## Fermi velocity, mean nearest-neighbour distance and density of crystals of space group R-3m

This table records the Fermi velocity, mean nearest-neighbour distance and density obtained for 8 crystals of space group R-3m. All values were calculated with WC in SIESTA.

| crystal | mean Fermi velocity (×10⁵ m/s) | mean nearest-neighbour distance (Å) | density (g/cm³) |
|---|---|---|---|
| NiCuO2 | 2.18 | 1.85 | 6.313 |
| CuAuO2 | 3.34 | 1.89 | 8.689 |
| NiAgO2 | 2.44 | 1.98 | 7.357 |
| NiAuO2 | 2.80 | 1.98 | 10.604 |
| ZrVC2 | 4.07 | 2.17 | 6.437 |
| NiPd | 2.90 | 2.60 | 10.713 |
| LiPd | 7.49 | 2.61 | 6.944 |
| AgAu | 13.78 | 2.89 | 14.787 |

A higher Fermi velocity generally went together with a larger mean nearest-neighbour distance. CuAuO2 was an exception when compared with NiAgO2. Its Fermi velocity was higher, 3.34 ×10⁵ m/s against 2.44 ×10⁵ m/s, and yet its mean nearest-neighbour distance was smaller, 1.89 Å against 1.98 Å. Of all entries, the Fermi velocity of AgAu was highest (13.78 ×10⁵ m/s), and that of NiCuO2 was lowest (2.18 ×10⁵ m/s).